### Outward shift of the neighbours, maximum shift of a host atom and defect formation energy across a set of point defects in crystals that contain tungsten

The values in this table were calculated, not taken from elsewhere: outward shift of the neighbours, maximum shift of a host atom and defect formation energy for 10 point defects in crystals that contain tungsten, from PBE+D3(BJ) runs in GPAW 26.7.0.

| crystal | crystal structure | defect | mean outward shift of neighbours (Å) | max. shift of a host atom (Å) | defect formation energy (eV) |
|---|---|---|---|---|---|
| W4Se5S3 | P3m1 | Se-on-W antisite (site 1 of 4), cell of 36 atoms | 0.1 | 0.176 | 4.97 |
| WMoS4 | R3m | S-on-W antisite, cell of 24 atoms | 0.0 | 0.147 | 6.29 |
| WMoTeS3 | P3m1 | S-on-Mo antisite, cell of 24 atoms | 0.0 | 0.136 | 5.84 |
| WMoP2Cl2 | P3m1 | Cl vacancy (next to 3 W), +2.25% biaxial strain in the (0001) plane, cell of 23 atoms | 0.0 | 0.104 | 2.91 |
| WSeS | P-6m2 | W vacancy (next to 6 S), cell of 23 atoms | 0.0 | 0.077 | 6.31 |
| NbWSe4 | P-6m2 | Nb vacancy, cell of 23 atoms | 0.0 | 0.065 | 4.30 |
| NbWSe2S2 | P-6m2 | Nb vacancy, cell of 23 atoms | 0.0 | 0.054 | 3.96 |
| WMoSe4 | P-3m1 | W vacancy, cell of 35 atoms | 0.0 | 0.051 | 4.92 |
| TaWSe2S2 | P3m1 | Ta-on-W antisite, cell of 24 atoms | 0.0 | 0.038 | -0.75 |
| W2SeS3 | P3m1 | Se-on-S antisite (site 2 of 3), cell of 24 atoms | 0.0 | 0.025 | 0.62 |

The Se-on-W antisite in W4Se5S3 had the largest maximum shift of a host atom in the table (0.176 Å), and the Se-on-S antisite in W2SeS3 had the smallest maximum shift of a host atom (0.025 Å). There was a general tendency for a higher defect formation energy to go with a larger maximum shift of a host atom. The W vacancy in WSeS and the Se-on-W antisite in W4Se5S3 did not fit this. The defect formation energy of the W vacancy in WSeS was higher (6.31 eV against 4.97 eV), but its maximum shift of a host atom was smaller, 0.077 Å against 0.176 Å. I split the table into the 7 crystals that contain selenium and the remainder. The mean maximum shift of a host atom was 0.069 Å for the first group and 0.129 Å for the second. The energies refer to neutral defects, with the pure elements as the source and sink of atoms.